**Minimum direct gaps for a set of crystals that contain oxygen**

The minimum direct gaps listed here for 9 crystals that contain oxygen are calculated values. We obtained them with PBE+U in SIESTA. The crystal structures were relaxed beforehand with a different method, PBEsol. Unlike the other columns, the mean atomic mass does not come from the calculations but from the formula of each crystal.

\begin{tabular}{lrrr}
\hline
crystal & structure & minimum direct gap (eV) & mean atomic mass (u) \\
\hline
LiPb2BiO6 & R3 & 1.2 & 73 \\
BaSn2PbO6 & P4/mmm & 1.7 & 68 \\
Ba3HfAl2O8 & Cm & 3.2 & 55 \\
TaSbO5 & P2/m & 1.2 & 55 \\
BaTi2PbO6 & I4mm & 2.5 & 54 \\
Ti2SnPbO6 & P4/mmm & 1.6 & 52 \\
ZrO2 & Pca2\_1 & 3.9 & 41 \\
Li2NbSbO6 & R3 & 3.1 & 32 \\
Mg2SiO4 & P-3m1 & 4.8 & 20 \\
\hline
\end{tabular}

Across the table, a larger minimum direct gap tends to go with a lower mean atomic mass. Compare Ba3HfAl2O8 with Ti2SnPbO6. Although Ba3HfAl2O8 has the larger minimum direct gap (3.2 eV, against 1.6 eV), its mean atomic mass of 55 u is higher than the 52 u of Ti2SnPbO6. The mean minimum direct gap is 1.8 eV among the 4 crystals that contain lead and 3.2 eV among the others.